We calculated the distance to the site's neighbours and maximum gap near the Fermi level of 11 point defects in crystals that contain cadmium with r2SCAN, using VASP, and the results are given below.

```json
[
  {"crystal": "In2CdO4", "crystal structure": "spinel", "defect": "Ga-doped, cell of 56 atoms", "mean distance to neighbours (Å)": 2.0361, "max. gap near the Fermi level (eV)": 1.523},
  {"crystal": "CdS", "crystal structure": "I-4m2", "defect": "25% Mn, +2% biaxial strain in the (001) plane", "mean distance to neighbours (Å)": 2.4369, "max. gap near the Fermi level (eV)": 1.047},
  {"crystal": "CdSe", "crystal structure": "zinc blende", "defect": "Ga-doped, cell of 32 atoms", "mean distance to neighbours (Å)": 2.4794, "max. gap near the Fermi level (eV)": 0.917},
  {"crystal": "Cd2SeS", "crystal structure": "P3m1", "defect": "16.7% Ag", "mean distance to neighbours (Å)": 2.5957, "max. gap near the Fermi level (eV)": 0.562},
  {"crystal": "Mg2CdSe2S", "crystal structure": "Cmc2_1", "defect": "25% As", "mean distance to neighbours (Å)": 2.6232, "max. gap near the Fermi level (eV)": 1.408},
  {"crystal": "Cd3Hg2Te5", "crystal structure": "I-4m2", "defect": "20% As", "mean distance to neighbours (Å)": 2.6396, "max. gap near the Fermi level (eV)": 0.261},
  {"crystal": "ZnCdTe2", "crystal structure": "P3m1", "defect": "Sb-doped, cell of 36 atoms", "mean distance to neighbours (Å)": 2.7428, "max. gap near the Fermi level (eV)": 0.981},
  {"crystal": "CaCd2P2", "crystal structure": "P-3m1", "defect": "16.7% S", "mean distance to neighbours (Å)": 2.8834, "max. gap near the Fermi level (eV)": 1.109},
  {"crystal": "ZnCd6Te7", "crystal structure": "Cm", "defect": "16.7% In", "mean distance to neighbours (Å)": 2.9517, "max. gap near the Fermi level (eV)": 0.762},
  {"crystal": "Cd2TeSe", "crystal structure": "R3m", "defect": "Br-doped, cell of 28 atoms", "mean distance to neighbours (Å)": 2.9652, "max. gap near the Fermi level (eV)": 0.638},
  {"crystal": "Mg2Cd3Te5", "crystal structure": "R3m", "defect": "In-doped, cell of 30 atoms", "mean distance to neighbours (Å)": 2.9695, "max. gap near the Fermi level (eV)": 1.325}
]
```

The values showed no evident connection between maximum gap near the Fermi level and distance to the site's neighbours. The distance to the site's neighbours ranged from 2.0361 Å for Ga-doped In2CdO4 to 2.9695 Å for In-doped Mg2Cd3Te5.